**Results for films with (110) faces that contain copper: mean nearest-neighbour distance and surface energy**

This entry gives the calculated mean nearest-neighbour distance and surface energy for 12 films with (110) faces that contain copper, obtained with PBEsol in VASP 6.6.1.

| crystal | crystal structure | film | mean nearest-neighbour distance (Å) | surface energy (J/m²) |
|---|---|---|---|---|
| ZnNi2Cu(110) | Heusler | 4.0 Å | 2.40 | 1.9 |
| NiCu(110) | P4/mmm | 7.0 Å | 2.43 | 2.2 |
| Cu(110) | fcc | 5.0 Å | 2.45 | 1.9 |
| Al3Cu2Ag(110) | P2/m | 7.1 Å | 2.45 | 0.8 |
| CoCuAg2(110) | P4mm | 5.8 Å | 2.50 | 1.4 |
| NiCu2Pt(110) | Pmm2 | 6.3 Å | 2.51 | 1.8 |
| ZnCu(110) | CsCl type | 8.2 Å | 2.52 | 1.3 |
| ZnCu3(110) | Pmmm | 6.3 Å | 2.53 | 1.4 |
| MnAl2Cu(110) | P4/mmm | 7.9 Å | 2.53 | 1.7 |
| Al2CuIr(110) | P4/mmm | 10.5 Å | 2.53 | 1.6 |
| CuPt2W(110) | P4/mmm | 3.9 Å | 2.60 | 2.6 |
| Zr2CuPt(110) | P4/mmm | 4.7 Å | 2.67 | 1.8 |

In these crystals, the mean nearest-neighbour distance does not follow the surface energy in any clear way. The surface energy ranges from 0.8 J/m² for Al3Cu2Ag(110) to 2.6 J/m² for CuPt2W(110).